# Crystals of space group Cmcm that contain tellurium: formation energy and volume per atom from calculations

For 8 crystals of space group Cmcm that contain tellurium we calculated the formation energy and volume per atom with PBE in VASP, and the table collects the results. The column with the mean atomic mass needs no calculation at all. You can read it off the formula.

```
crystal    formation energy (eV/atom)  mean atomic mass (u)  volume per atom (Å³)
SrMgTeO                         -1.87                 63.88                  23.5
SrZnTeO                         -1.50                 74.15                  22.5
CsCaYTe3                        -1.34                107.45                  42.3
SrCdTeO                         -1.29                 85.91                  25.2
CsTmNiTe3                       -1.10                123.89                  34.6
RbSmNiTe3                       -1.10                112.89                  34.7
RbDyCoTe3                       -1.06                114.95                  34.6
SrHgTeO                         -1.06                107.95                  29.4
```

If you sort by formation energy, the mean atomic mass tends to climb along with it. It is a tendency, not a strict rule. One pair that breaks the pattern is SrHgTeO and CsTmNiTe3. The formation energy of SrHgTeO is -1.06 eV/atom and that of CsTmNiTe3 is -1.10 eV/atom, yet the mean atomic mass of SrHgTeO, 107.95 u, is lower than the 123.89 u of CsTmNiTe3. The 4 crystals that contain oxygen have a mean formation energy of -1.43 eV/atom. For the rest, the mean is -1.15 eV/atom.

With PBE, volumes usually come out slightly too large, so the densities come out slightly too low.